Computed minimum direct gaps for a set of crystals that contain arsenic

For 15 crystals that contain arsenic, the minimum direct gaps were calculated with PBEsol, using Quantum ESPRESSO, and are listed below. The crystal structures were relaxed beforehand with PBE. The mean atomic mass requires no calculation. It is fixed by the formula.

| crystal | mean atomic mass (u) | minimum direct gap (eV) |
|---|---|---|
| Al5As3P2 (R3m) | 42.16 | 1.9 |
| FeAs2 (Pnnm) | 68.56 | 0.4 |
| KCa4AsO3 (P-6m2) | 35.81 | 1.6 |
| Al8As7P (Pm) | 48.21 | 1.3 |
| Ga4As3P (R3m) | 66.83 | 0.4 |
| AlGa4As5 (R3m) | 68.05 | 0.3 |
| Ga5As2P3 (R3m) | 59.14 | 0.7 |
| CaMgAsBr (Pmm2) | 54.80 | 1.2 |
| SiSbAsO7 (P6_3) | 33.68 | 2.1 |
| Al5In2As5P2 (R3m) | 57.22 | 0.7 |
| Li2TaAsO6 (R3) | 36.57 | 3.0 |
| AlInAs2 (R3m) | 72.91 | 0.3 |
| AlGaSbAs (R3m) | 73.35 | 0.2 |
| Ga8As7P (Pm) | 69.58 | 0.2 |
| AlAs (zinc blende) | 50.95 | 1.7 |

Ordering the crystals by minimum direct gap shows that the mean atomic mass is generally lower where the minimum direct gap is larger. Compared with KCa4AsO3, Al5As3P2 has a larger minimum direct gap (1.9 eV against 1.6 eV) but a mean atomic mass that is higher (42.16 u against 35.81 u). This pair runs against the tendency.